**Crystals that contain phosphorus compared by minimum optical phonon frequency, volume per atom and maximum zone-centre phonon frequency without LO shift**

Below are 7 crystals that contain phosphorus. Their minimum optical phonon frequency, volume per atom and maximum zone-centre phonon frequency without LO shift were calculated using SevenNet-0 as implemented in SevenNet.

| crystal | min. optical phonon at Γ (cm⁻¹) | volume per atom (Å³) | max. phonon at Γ, no LO shift (cm⁻¹) |
|---|---|---|---|
| Th2BiPTe2 (P-4m2) | 30.3 | 28.798 | 186.7 |
| KP2 (cubic Laves) | −474.6 | 19.139 | 207.7 |
| NaLaCd4P4 (P2/m) | 50.9 | 23.299 | 278.9 |
| GaIn2As2P (P3m1) | 41.2 | 26.578 | 333.3 |
| LiLaSnP2 (Pmmm) | −74.0 | 21.798 | 348.1 |
| MnPO4 (Cmcm) | 112.4 | 11.341 | 971.6 |
| AlPO4 (I-4) | 106.2 | 16.223 | 1083.2 |

On the whole, the maximum zone-centre phonon frequency without LO shift is lower where the volume per atom is larger. Not every pair fits. GaIn2As2P has a volume per atom of 26.578 Å³ and KP2 one of 19.139 Å³, yet the maximum zone-centre phonon frequency without LO shift of GaIn2As2P (333.3 cm⁻¹) is higher than that of KP2 (207.7 cm⁻¹). The volume per atom ranges from 11.341 Å³ for MnPO4 to 28.798 Å³ for Th2BiPTe2.

A negative frequency in this table marks an imaginary phonon mode, and a structure with one is not stable in this form.